Calculated values of maximum shift of a host atom, outward shift of the neighbours and defect formation energy for 16 oxygen vacancies are collected in the table. All calculations used SevenNet-0 and were run in SevenNet.

| crystal | crystal structure | defect | max. shift of a host atom (Å) | mean outward shift of neighbours (Å) | defect formation energy (eV) |
|---|---|---|---|---|---|
| BeO | wurtzite | O vacancy, cell of 35 atoms | 0.2 | -0.15 | 3.2 |
| ZrO2 | Pnma | O vacancy (2-fold site), cell of 23 atoms | 0.1 | 0.04 | 5.8 |
| GeSn3O8 | Immm | O vacancy (site 3 of 3), cell of 23 atoms | 0.3 | -0.09 | 4.2 |
| HfSn3O8 | Pmmm | O vacancy (site 2 of 4), cell of 23 atoms | 0.0 | -0.03 | 4.5 |
| ZnGaTlO4 | R3m | O vacancy (next to 1 Zn), cell of 27 atoms | 0.6 | 0.20 | 2.4 |
| SrTiO3 | I4/mcm | O vacancy (6-fold site), cell of 39 atoms | 0.1 | 0.14 | 4.9 |
| Ta2O5 | Cmmm | O vacancy (site 2 of 3), −1% biaxial strain in the (001) plane, cell of 27 atoms | 0.2 | -0.03 | 1.8 |
| Hf3NbO8 | I-42m | O vacancy (4-fold site), cell of 23 atoms | 0.3 | -0.16 | 5.1 |
| ZnSnO3 | R32 | O vacancy (site 2 of 2), cell of 39 atoms | 0.3 | 0.05 | 3.6 |
| HfTi3O8 | Cm | O vacancy (site 1 of 8), cell of 35 atoms | 0.4 | 0.24 | 4.3 |
| Al2GaInO6 | R3 | O vacancy (3-fold site), cell of 39 atoms | 0.4 | 0.01 | 5.0 |
| Zr2SiGeO8 | I-4 | O vacancy (next to 1 Ge), cell of 23 atoms | 0.4 | -0.41 | 3.7 |
| SrCaTi2O6 | I-42m | O vacancy (site 2 of 2), cell of 39 atoms | 0.2 | 0.13 | 5.0 |
| Hf2CO | R-3m | O vacancy, cell of 27 atoms | 0.2 | -0.07 | 4.0 |
| MgO | rock salt | O vacancy, cell of 31 atoms | 0.0 | 0.02 | 7.2 |
| SiGe3O8 | Immm | O vacancy (site 1 of 3), cell of 35 atoms | 0.2 | -0.03 | 4.7 |

- Knowing the defect formation energy of a crystal in this set says little about its outward shift of the neighbours.
- Of the crystals listed, 3 contain titanium. Their outward shift of the neighbours averages 0.17 Å, that of the others -0.05 Å.
- No crystal in the table exceeds the O vacancy in HfTi3O8 in outward shift of the neighbours, at 0.24 Å, and none falls below the O vacancy in Zr2SiGeO8, at -0.41 Å.

Each defect is neutral, and its energy counts atoms as exchanged with the pure elements.